Results for crystals of four elements: volume per atom, density and formation energy

Below are 8 crystals of four elements with their volume per atom, density and formation energy, as calculated in the unnamed code with PBE.

| crystal | volume per atom (Å³) | density (g/cm³) | formation energy (eV/atom) |
|---|---|---|---|
| Li2CuW2O8 (P-1) | 11.271 | 6.5 | -1.9550 |
| Ca3ZnCu2O6 (P2/m) | 12.225 | 4.6 | -1.8397 |
| TiTa2Nb2N5 (R3m) | 10.566 | 10.5 | -1.0679 |
| Pt5RuSi5Ge (Pm) | 14.829 | 12.0 | -0.5548 |
| ZnPt3S4O2 (Amm2) | 16.119 | 8.4 | -0.3888 |
| TiCo2RuSi8 (Pmm2) | 14.251 | 4.8 | -0.3520 |
| GeSn4Te2S3 (R3m) | 27.161 | 5.5 | -0.2861 |
| In4Ni6AgPd (Pmm2) | 16.984 | 8.4 | -0.0172 |

Of all crystals in the table, GeSn4Te2S3 has the largest volume per atom (27.161 Å³) and TiTa2Nb2N5 the smallest volume per atom (10.566 Å³). On the whole, the volume per atom and the formation energy go up together: a larger volume per atom tends to come with a higher formation energy. Li2CuW2O8 and TiTa2Nb2N5 go the other way. Although the volume per atom of Li2CuW2O8 (11.271 Å³) is larger than that of TiTa2Nb2N5 (10.566 Å³), the formation energy of Li2CuW2O8 (-1.9550 eV/atom) is lower than that of TiTa2Nb2N5 (-1.0679 eV/atom).